### The mean nearest-neighbour distance and density of states near the Fermi level of crystals that contain germanium

Using PW91 in GPAW 26.7.0, I worked out the mean nearest-neighbour distance and density of states near the Fermi level for 15 crystals that contain germanium, and these calculated values make up the table below. The column for mean atomic mass follows from the formula alone and did not need any calculation.

| crystal | mean atomic mass (u) | mean nearest-neighbour distance (Å) | DOS within 0.2 eV of the Fermi level (states/eV per atom) |
|---|---|---|---|
| GeSn (wurtzite) | 95.67 | 2.6800 | 0.043 |
| Si2Ge5Sn (P3m1) | 67.25 | 2.4699 | 0.071 |
| Ge3Sn (P3m1) | 84.15 | 2.5635 | 0.172 |
| LiTlGe (P6_3mc) | 94.65 | 2.8110 | 0.200 |
| Ge3C (P3m1) | 57.48 | 2.1957 | 0.274 |
| TiGe (P6_3/mmc) | 60.25 | 2.5304 | 0.293 |
| Ni2SiGe (Pmm2) | 54.53 | 2.3634 | 0.321 |
| AlNi2Ge (Heusler) | 54.25 | 2.5254 | 0.342 |
| TaNbGe2 (Pmm2) | 104.78 | 2.7313 | 0.398 |
| TiTaGe2 (Pmm2) | 93.52 | 2.7346 | 0.479 |
| Pt2Ge (P6_3/mmc) | 154.26 | 2.5964 | 0.534 |
| Pd2Ge (P6_3/mmc) | 95.16 | 2.6134 | 0.563 |
| VGe3 (Pm-3n) | 67.21 | 2.6289 | 0.571 |
| TaGe (P6_3/mmc) | 126.79 | 2.5600 | 0.842 |
| Ni2RuGe (Heusler) | 72.77 | 2.5356 | 1.316 |

- Of the crystals in the table, LiTlGe has the largest mean nearest-neighbour distance (2.8110 Å) and Ge3C has the smallest mean nearest-neighbour distance (2.1957 Å).
- The data suggest that the mean atomic mass tends to increase with the mean nearest-neighbour distance, even if not every crystal follows this.
- One exception concerns LiTlGe and Pt2Ge. The mean nearest-neighbour distance is larger for LiTlGe (2.8110 Å) than for Pt2Ge (2.5964 Å), while the mean atomic mass of LiTlGe, at 94.65 u, is lower than that of Pt2Ge, at 154.26 u.